Crystals of space group Immm: calculated volumes per atom

Listed below are 13 crystals of space group Immm together with their volumes per atom. These values were obtained from r2SCAN calculations in VASP 6.6.1. The values of mean atomic mass were taken from the formulas and are not outputs of the calculations.

```
crystal     mean atomic mass (u)  volume per atom (Å³)
SrLa3Bi2                  153.72                35.345
CuAu3Sn2                  148.65                19.311
NiIr2                     147.71                13.110
HgPb2S3                   118.53                24.834
Ta2AlGe                   115.38                16.580
Cd5Se4S                    91.00                22.549
Hf2GeO6                    58.40                10.130
MgCd2S3                    57.55                19.501
Sr2CuO3                    47.80                14.549
Zr2Ti2NbN5                 44.11                10.851
HfSi3O8                    32.56                 8.991
GaSnH5                     27.64                11.844
Si3SnO8                    27.58                 8.876
```

The largest volume per atom in the table belongs to SrLa3Bi2 (35.345 Å³). The smallest belongs to Si3SnO8 (8.876 Å³). The data indicate that volume per atom and mean atomic mass tend to increase together. A larger volume per atom is mostly accompanied by a higher mean atomic mass. This does not hold for MgCd2S3 and NiIr2. The volume per atom is 19.501 Å³ for MgCd2S3 and 13.110 Å³ for NiIr2, whereas the mean atomic mass is 57.55 u for MgCd2S3 and 147.71 u for NiIr2, so that the mean atomic mass of MgCd2S3 is lower. The 4 crystals that contain oxygen have a mean volume per atom of 10.636 Å³, compared with 19.325 Å³ for the remaining crystals.